For 18 crystals of four elements, effective electron mass, formation energy and effective hole mass were calculated with PBE, using SIESTA. Unlike the other columns, mean atomic mass needs no calculation beyond the formula.

<table>
<tr><th>crystal</th><th>structure</th><th>electron mass (mₑ)</th><th>formation energy (eV/atom)</th><th>hole mass (mₑ)</th><th>mean atomic mass (u)</th></tr>
<tr><td>Cd8Te6SeS</td><td>Pmm2</td><td>0.060</td><td>−0.45</td><td>0.237</td><td>110.99</td></tr>
<tr><td>La3ScCo4Te4</td><td>P-43m</td><td>0.652</td><td>−0.60</td><td>1.721</td><td>100.65</td></tr>
<tr><td>TiGe2SnO6</td><td>P4/mmm</td><td>0.277</td><td>−1.56</td><td>1.427</td><td>40.78</td></tr>
<tr><td>MgZn4CdO6</td><td>P3m1</td><td>0.162</td><td>−1.57</td><td>0.618</td><td>41.19</td></tr>
<tr><td>KLaHf2S6</td><td>P4/mmm</td><td>0.256</td><td>−1.67</td><td>0.731</td><td>72.73</td></tr>
<tr><td>BaSn2PbO6</td><td>Amm2</td><td>0.199</td><td>−1.71</td><td>1.579</td><td>67.79</td></tr>
<tr><td>SiGe2SnO8</td><td>Pmmm</td><td>0.209</td><td>−1.72</td><td>1.546</td><td>35.00</td></tr>
<tr><td>AlGa3In4O12</td><td>R3</td><td>0.185</td><td>−1.79</td><td>2.941</td><td>44.37</td></tr>
<tr><td>ScZn3GaO6</td><td>R3m</td><td>0.225</td><td>−1.93</td><td>0.946</td><td>36.98</td></tr>
<tr><td>CaAgOF</td><td>P4/nmm</td><td>0.379</td><td>−2.06</td><td>1.238</td><td>45.74</td></tr>
<tr><td>ScAlBi2O6</td><td>P4/mmm</td><td>0.168</td><td>−2.07</td><td>1.498</td><td>58.59</td></tr>
<tr><td>Ba3Mn4PbO12</td><td>P-3m1</td><td>0.472</td><td>−2.15</td><td>2.856</td><td>51.55</td></tr>
<tr><td>Al2Ga2GeO8</td><td>C2/m</td><td>0.313</td><td>−2.24</td><td>3.640</td><td>30.31</td></tr>
<tr><td>LuMgAlO4</td><td>I4mm</td><td>0.255</td><td>−2.43</td><td>1.180</td><td>41.46</td></tr>
<tr><td>Sr2HfSnO6</td><td>Pmna</td><td>0.388</td><td>−2.85</td><td>2.071</td><td>56.84</td></tr>
<tr><td>ZrHf2SnO8</td><td>Pmm2</td><td>0.448</td><td>−2.98</td><td>1.447</td><td>57.91</td></tr>
<tr><td>MgHfAl2O6</td><td>R32</td><td>0.567</td><td>−3.08</td><td>0.812</td><td>35.28</td></tr>
<tr><td>LaY3Al4O12</td><td>Im-3m</td><td>0.487</td><td>−3.37</td><td>0.790</td><td>35.28</td></tr>
</table>

The effective hole mass does not follow the effective electron mass in any clear way here. 3 crystals here contain gallium. Their effective hole mass averages 2.509 mₑ, against 1.317 mₑ for the others. Of all crystals here, Al2Ga2GeO8 has the largest effective hole mass and Cd8Te6SeS the smallest.